### Table of mean nearest-neighbour distance, density of states near the Fermi level and work function for films that contain niobium

Here I have collected mean nearest-neighbour distance, density of states near the Fermi level and work function for 8 films that contain niobium. All values were calculated with PBEsol, using GPAW.

```
crystal            crystal structure                     film  mean nearest-neighbour distance (Å)  DOS within 0.2 eV of the Fermi level (states/eV per atom)  work function (eV)
TaNbB2(010)                     Amm2                    8.2 Å                                 2.07                                                       0.60                 4.2
NbGe2(001)                    I4/mmm                    8.5 Å                                 2.63                                                       0.38                 4.2
TiNbC2(11-20)                   R-3m                    9.3 Å                                 2.12                                                       0.36                 3.9
TaNb3C2(100)                       –  11 Å, Ta at the surface                                 2.13                                                       0.83                 3.8
NbMo(110)                  CsCl type                    9.0 Å                                 2.70                                                       0.87                 4.5
Ta2NbN3(10-10)                 P-62m                    4.5 Å                                 2.00                                                       0.97                 4.6
NbWSi2Ge2(100)                  C2/m                   12.2 Å                                 2.60                                                       0.57                 4.3
Hf3Nb2W5C5(11-20)                  –   8 Å, Nb at the surface                                 2.10                                                       0.61                 3.8
```

In this table I see no clear relation between density of states near the Fermi level and mean nearest-neighbour distance. The mean nearest-neighbour distance is largest for NbMo(110), with 2.70 Å, and smallest for Ta2NbN3(10-10), with 2.00 Å.